Volume per atom, band gap and maximum zone-centre phonon frequency without LO shift of crystals that contain sulfur

For 11 crystals that contain sulfur, I ran PBEsol calculations in the unnamed code and collected the volume per atom, band gap and maximum zone-centre phonon frequency without LO shift in the table below.

| crystal | volume per atom (Å³) | band gap (eV) | max. phonon at Γ, no LO shift (cm⁻¹) |
|---|---|---|---|
| NbCuS3 (R3c) | 17.97 | 0.2 | 439 |
| Cd2SnPbS4 (Cmmm) | 22.10 | 0.0 | 257 |
| NaTaSO2 (P4/mmm) | 15.18 | 1.3 | 499 |
| Ge4TeS3 (R-3m) | 20.59 | 0.0 | 245 |
| RbY2CuS4 (Cmcm) | 22.54 | 0.9 | 335 |
| HgS (rock salt) | 20.26 | 0.0 | 146 |
| LaLuS3 (Pnma) | 23.44 | 2.1 | 347 |
| MgCd3S4 (I-42m) | 24.13 | 1.6 | 339 |
| Hg3SeS2 (P-3m1) | 21.08 | 0.0 | 211 |
| In4Se3S (Pm-3m) | 23.93 | 0.0 | 155 |
| LiTaS3 (R3c) | 18.50 | 0.6 | 459 |

- There is a tendency for the band gap to be larger where the maximum zone-centre phonon frequency without LO shift is higher.
- LiTaS3 and MgCd3S4 go against this: the maximum zone-centre phonon frequency without LO shift of LiTaS3 is higher (459 cm⁻¹ against 339 cm⁻¹), yet its band gap is smaller (0.6 eV against 1.6 eV).
- The comparison of NbCuS3 with RbY2CuS4 likewise goes against the trend. The maximum zone-centre phonon frequency without LO shift of NbCuS3 is higher (439 cm⁻¹ vs. 335 cm⁻¹), yet the band gap of NbCuS3 is smaller (0.2 eV vs. 0.9 eV).
- The extremes of the maximum zone-centre phonon frequency without LO shift are NaTaSO2 at 499 cm⁻¹ and HgS at 146 cm⁻¹.